# Crystals of three elements: densities of states near the Fermi level

The rows hold 10 crystals of three elements. Their densities of states near the Fermi level are calculated values, obtained with PBEsol in GPAW 26.7.0. The geometries come from an earlier relaxation with LDA. Mean atomic masses follow from the formulas. They are not results of the calculations.

| crystal | structure | mean atomic mass (u) | DOS within 0.2 eV of the Fermi level (states/eV per atom) |
|---|---|---|---|
| TiVSi4 | Amm2 | 35 | 0.489 |
| MgCuHg | Imma | 96 | 0.308 |
| BaZrGe2 | Pmn2_1 | 93 | 0.603 |
| Pt6SiGe2 | P-62m | 149 | 0.204 |
| TiClF | P6_3/mmc | 34 | 0.630 |
| GaSiGe2 | P2 | 61 | 0.354 |
| PdPtSi2 | Pmn2_1 | 89 | 0.226 |
| Ti3NiSi4 | Pm | 39 | 0.478 |
| Ge3SnPb4 | Pmm2 | 146 | 0.200 |
| ZrTiSi2 | Pmc2_1 | 49 | 0.296 |

The highest density of states near the Fermi level belongs to TiClF (0.630 states/eV per atom), and the lowest density of states near the Fermi level to Ge3SnPb4 (0.200 states/eV per atom). Mean atomic mass and density of states near the Fermi level run in opposite directions, as a rule. A higher mean atomic mass mostly comes with a lower density of states near the Fermi level. BaZrGe2 and ZrTiSi2 go against this. BaZrGe2 has the higher mean atomic mass (93 u against 49 u) but the higher density of states near the Fermi level (0.603 states/eV per atom against 0.296 states/eV per atom). Here too the tendency fails. The mean atomic mass of MgCuHg (96 u) is higher than that of PdPtSi2 (89 u), but the density of states near the Fermi level of MgCuHg (0.308 states/eV per atom) is higher than that of PdPtSi2 (0.226 states/eV per atom). The crystals that contain titanium, 4 of them, have a mean density of states near the Fermi level of 0.473 states/eV per atom. For those that do not, it is 0.316 states/eV per atom.